Computed volume per atom and band gap for crystals with the spinel structure that contain sulfur

The following table gives calculated values of volume per atom and band gap for 7 crystals with the spinel structure that contain sulfur. The calculations were carried out in VASP 6.6.1 at the SCAN level. The mean atomic mass in the table is not a result of the calculations but follows directly from the chemical formula.

| crystal | volume per atom (Å³) | band gap (eV) | mean atomic mass (u) |
|---|---|---|---|
| MgCo2S4 | 16.525 | 1.3 | 38.63 |
| Sc2CdS4 | 22.256 | 1.3 | 47.22 |
| CaCo2S4 | 18.447 | 1.5 | 40.88 |
| Y2CdS4 | 25.271 | 1.5 | 59.78 |
| In2CdS4 | 23.130 | 1.7 | 67.18 |
| Ga2CdS4 | 20.067 | 1.9 | 54.30 |
| Al2CdS4 | 19.371 | 3.0 | 42.09 |

The mean atomic mass and the volume per atom broadly rise together: crystals whose mean atomic mass is higher usually also have a larger volume per atom. An exception to the trend appears when In2CdS4 is compared with Y2CdS4. The mean atomic mass of In2CdS4, 67.18 u, is higher than that of Y2CdS4, 59.78 u, and still its volume per atom is smaller, 23.130 Å³ against 25.271 Å³. At the upper end of the volume per atom values stands Y2CdS4 with 25.271 Å³, and at the lower end stands MgCo2S4 with 16.525 Å³. In Al2CdS4 19.371 Å³, Ga2CdS4 20.067 Å³, In2CdS4 23.130 Å³, where only one element changes from one member of its group to the next, the volume per atom becomes larger step by step.